This file covers 8 crystals that contain indium. Their density and mean nearest-neighbour distance are results of calculations with MACE-MPA-0 in MACE 0.3.16, not measured values. Mean atomic masses are derived from the formulas and do not depend on the calculations.

| crystal | structure | mean atomic mass (u) | density (g/cm³) | mean nearest-neighbour distance (Å) |
|---|---|---|---|---|
| SmLuIn2 | Heusler | 139 | 8.6 | 3.27 |
| InSn | I-4m2 | 117 | 6.9 | 3.06 |
| In8CuAg3 | C222 | 109 | 8.0 | 2.89 |
| Ga3InSb4 | P3m1 | 101 | 5.4 | 2.70 |
| GaIn2SbAs2 | P3m1 | 95 | 5.3 | 2.63 |
| GaInAs2 | I-42d | 84 | 5.2 | 2.55 |
| InCuO2 | P4mm | 53 | 6.5 | 2.09 |
| Al2Ga5InN8 | P-42m | 39 | 5.5 | 1.95 |

The mean nearest-neighbour distance and the mean atomic mass place the crystals in an identical order. The mean nearest-neighbour distance ranges from 1.95 Å for Al2Ga5InN8 to 3.27 Å for SmLuIn2.